The following table collects the calculated maximum zone-centre phonon frequency without LO shift, elastic constant C13, elastic constant C33 and volume per atom of 15 crystals that contain scandium. The calculations were carried out in SevenNet at the SevenNet-0 level.

| crystal | max. phonon at Γ, no LO shift (cm⁻¹) | C13 (GPa) | C33 (GPa) | volume per atom (Å³) |
|---|---|---|---|---|
| ScZn4InO7 (P6_3/mmc) | 640.4 | 88.16 | 210.26 | 12.8 |
| ScZnInO4 (R3m) | 584.6 | 91.92 | 202.31 | 13.1 |
| Ce2YScO6 (P3m1) | 444.8 | 77.95 | 121.39 | 14.1 |
| YScAl2As4 (I4/mmm) | 220.0 | 38.06 | 158.33 | 21.4 |
| Sc2AlInO6 (R3) | 628.6 | 111.05 | 240.90 | 11.4 |
| ScAl2GaN4 (P3m1) | 780.7 | 113.38 | 309.77 | 11.8 |
| BaCaScNbO6 (R3) | 759.0 | 79.46 | 187.84 | 13.8 |
| ScAl2SbO6 (R3) | 720.8 | 64.53 | 214.41 | 10.6 |
| LuScTe2 (R-3m) | 192.2 | 52.32 | 63.86 | 26.6 |
| Sc2GaN3 (P-3m1) | 648.4 | 124.27 | 355.56 | 10.8 |
| La2LuScO6 (P3m1) | 641.8 | 63.46 | 121.38 | 14.5 |
| Sc4AgPb (P-6m2) | 216.8 | 48.24 | 109.55 | 23.0 |
| YScN2 (P4/nmm) | 602.4 | 108.89 | 322.70 | 13.3 |
| Sc2AlRuO6 (R3) | 612.2 | 144.45 | 231.40 | 10.8 |
| ScInCdO4 (R3m) | 533.3 | 90.27 | 202.78 | 14.2 |

Crystals with a larger volume per atom tend to have a lower elastic constant C33. An exception is YScN2 compared with ScAl2SbO6. Although YScN2 has the larger volume per atom, 13.3 Å³ against 10.6 Å³, its elastic constant C33 of 322.70 GPa is higher than the 214.41 GPa of ScAl2SbO6. The tendency is also violated by ScAl2GaN4 relative to Sc2AlRuO6. With 11.8 Å³, the volume per atom of ScAl2GaN4 is larger than the 10.8 Å³ of Sc2AlRuO6, whereas the elastic constant C33 of ScAl2GaN4 is higher, at 309.77 GPa against 231.40 GPa. Averaged over the 9 crystals that contain oxygen, the volume per atom is 12.8 Å³, compared with 17.8 Å³ for the others.